# Table of density, formation energy and mean nearest-neighbour distance for crystals that contain chlorine

For 9 crystals that contain chlorine, the density, formation energy and mean nearest-neighbour distance given below were calculated with PBE+D3(BJ) using the unnamed code.

```
crystal                density (g/cm³)  formation energy (eV/atom)  mean nearest-neighbour distance (Å)
ScTaCl8 (P2)                       3.2                     -1.7306                               2.3413
Ti2BrN2Cl (Pmm2)                   3.8                     -1.5609                               2.1737
InAuCl4 (R-3m)                     5.1                     -0.5210                               2.6922
TaWAs2Cl2 (P-6m2)                  8.8                     -0.0751                               2.6242
Zn6Sb3BrCl2 (P31m)                 4.6                     -0.2152                               2.5906
HfCl4 (C2/c)                       3.9                     -1.9515                               2.3838
CdCl2 (P-4m2)                      3.5                     -1.1272                               2.4922
Li2TaNbAs2Cl2 (P-6m2)              6.5                     -0.5836                               2.5809
TaMoN2Cl2 (P-6m2)                  7.1                     -0.1974                               2.3001
```

Crystals with a higher formation energy generally have a higher density. Zn6Sb3BrCl2 departs from this: its formation energy is higher than that of Li2TaNbAs2Cl2 (-0.2152 eV/atom against -0.5836 eV/atom), yet its density is lower (4.6 g/cm³ against 6.5 g/cm³). The tendency likewise fails for CdCl2 and HfCl4, since CdCl2 combines the higher formation energy, -1.1272 eV/atom against -1.9515 eV/atom, with a lower density, 3.5 g/cm³ against 3.9 g/cm³.